**Table of formation energy, mean nearest-neighbour distance and density, crystals that contain indium**

Below, 12 crystals that contain indium with their formation energy, mean nearest-neighbour distance and density, each value calculated at the PET-OMat-S level in UPET 0.3.1.

| crystal | structure | formation energy (eV/atom) | mean nearest-neighbour distance (Å) | density (g/cm³) |
|---|---|---|---|---|
| In4SbAs2P | Cmmm | 0.00 | 2.8295 | 6.49 |
| YSc8Ga2InN12 | C2/m | -1.39 | 2.2277 | 5.14 |
| Ga3In2BSb6 | Pmm2 | 0.03 | 2.5940 | 5.49 |
| AlGaIn2Sb4 | P3m1 | -0.11 | 2.7591 | 5.07 |
| CuInS2 | P-4m2 | -0.50 | 2.3743 | 4.63 |
| AlGa2In3Te4S4 | Pm | -0.37 | 2.5898 | 4.90 |
| Ga3InSb4 | R3m | -0.12 | 2.7098 | 5.32 |
| Ga2InSb3 | P6_3mc | -0.11 | 2.7263 | 5.32 |
| GaIn2Te3 | C2/m | -0.27 | 3.0661 | 6.37 |
| GaIn3BiAs3 | Amm2 | -0.11 | 2.6761 | 5.73 |
| AlIn3P4 | I-42m | -0.33 | 2.4631 | 4.14 |
| ScInSeS2 | P2/m | -0.97 | 2.5914 | 4.24 |

- The formation energy of Ga3In2BSb6 is the highest in the set (0.03 eV/atom), and that of YSc8Ga2InN12 is the lowest (-1.39 eV/atom).
- In most cases, the crystal with the larger mean nearest-neighbour distance also has the higher formation energy.
- GaIn2Te3 goes against this: its mean nearest-neighbour distance is larger than that of Ga3In2BSb6 (3.0661 Å against 2.5940 Å), yet its formation energy is lower (-0.27 eV/atom against 0.03 eV/atom).
- The 5 crystals that contain antimony have a mean formation energy of -0.06 eV/atom, the rest a mean of -0.56 eV/atom.